We calculate the distance to the site's neighbours, substitution energy and change in volume per atom of 8 nitrogen-doped crystals with PBEsol in Quantum ESPRESSO 7.5 and collect the values in the table below.

| crystal | crystal structure | defect | mean distance to neighbours (Å) | substitution energy (eV) | change in volume (%) |
|---|---|---|---|---|---|
| NbFeO4 | Cmmm | N-doped, +2% biaxial strain in the (001) plane, cell of 24 atoms | 1.905 | 3.471 | -1.185 |
| LaC2 | I4/mmm | N-doped, cell of 24 atoms | 1.268 | -1.738 | -1.003 |
| SiC | P6_3mc | N-doped, cell of 32 atoms | 1.917 | -0.332 | -0.523 |
| TiSiC2 | P3m1 | N-doped, cell of 48 atoms | 1.964 | -1.524 | -0.417 |
| CuO | wurtzite | N-doped, cell of 36 atoms | 1.830 | 2.390 | -0.236 |
| C | diamond | N-doped, +0.5% biaxial strain in the (111) plane, cell of 32 atoms | 1.592 | 4.059 | 0.057 |
| RuO2 | rutile | N-doped, cell of 24 atoms | 1.882 | 2.264 | 0.356 |
| Au2O3 | Fdd2 | N-doped, cell of 30 atoms | 1.949 | 2.970 | 0.434 |

The distance to the site's neighbours and the change in volume per atom show no clear relation in this table. The 4 crystals that contain oxygen have a mean distance to the site's neighbours of 1.891 Å, the others one of 1.685 Å. All defects here are neutral. Their energies assume that atoms are exchanged with the pure elements.